Using VASP at the r2SCAN level, we calculated the distance to the site's neighbours and gap between filled and empty levels of 10 selenium-doped crystals. The results are tabulated below.

| crystal | crystal structure | defect | mean distance to neighbours (Å) | gap between filled and empty levels (eV) |
|---|---|---|---|---|
| Si3N4 | P6_3/m | Se-doped, cell of 28 atoms | 1.9609 | 1.73 |
| Al3AsP2 | P3m1 | Se-doped, cell of 24 atoms | 2.5238 | 0.00 |
| HgCdTe2 | P-4m2 | Se-doped, cell of 32 atoms | 2.7067 | 0.24 |
| GaCuTe2 | I-42d | Se-doped, cell of 32 atoms | 2.4686 | 0.67 |
| MgS | rock salt | Se-doped, cell of 32 atoms | 2.6579 | 3.34 |
| B3SbAs2 | P3m1 | Se-doped, cell of 24 atoms | 2.1956 | 0.00 |
| CaWO4 | I4_1/a | Se-doped, cell of 24 atoms | 2.3255 | 2.79 |
| Ga3InAs2P2 | R3m | Se-doped, cell of 32 atoms | 2.6388 | 0.00 |
| Mg3BN3 | P6_3/mmc | Se-doped, cell of 56 atoms | 2.4277 | 0.00 |
| Al4As3P | R3m | Se-doped, cell of 32 atoms | 2.5509 | 0.00 |

No clear trend links the distance to the site's neighbours to the gap between filled and empty levels across this set. For the 4 entries that contain arsenic, the mean gap between filled and empty levels comes to 0.00 eV. For all other entries it is 1.46 eV.